Computed densities of states near the Fermi level, crystals of three elements

Calculations with rSCAN in VASP gave the densities of states near the Fermi level of the 20 crystals of three elements in this table. Structures: relaxed with rev-vdW-DF2 before the calculations reported here. The mean atomic mass needs no calculation of the crystal. The formula gives it.

```
crystal	structure	DOS within 0.2 eV of the Fermi level (states/eV per atom)	mean atomic mass (u)
CuGeO2	P4/nmm	0.256	42.04
ZnGeO2	P4/nmm	0.134	42.50
GaB4As5	R3m	0.042	48.76
InB4As5	R3m	0.191	53.27
MoSn2S6	C2/m	0.293	58.41
TiReS4	P-6m2	0.673	60.39
CdSnO2	P4/nmm	0.170	65.78
ReMoS4	P-6m2	0.408	68.40
WSnS4	P3m1	0.217	71.80
ZrWSe4	P3m1	0.315	98.49
TaMoSe4	P2/m	0.515	98.80
TaMoSe4	P-6m2	0.409	98.80
TaSnSe4	P2/m	0.399	102.59
HfTaSe4	P2/m	0.343	112.55
WAsBr	P-6m2	0.690	112.89
WSbCl	P-6m2	0.622	113.68
TaReSe4	P2/m	0.320	113.84
TaPtSe4	P2/m	0.536	115.32
ReMoTe4	P-6m2	0.606	132.09
Re2Te3Se	P3m1	0.455	139.03
```

- At 0.690 states/eV per atom, the density of states near the Fermi level of WAsBr is the highest. At 0.042 states/eV per atom, that of GaB4As5 is the lowest.
- Crystals with a higher mean atomic mass mostly have a higher density of states near the Fermi level.
- An exception: TaReSe4 has a higher mean atomic mass than TiReS4 (113.84 u against 60.39 u), and still its density of states near the Fermi level of 0.320 states/eV per atom is lower than that of TiReS4, 0.673 states/eV per atom.
- The 3 crystals that contain oxygen have a mean density of states near the Fermi level of 0.187 states/eV per atom, the others one of 0.414 states/eV per atom.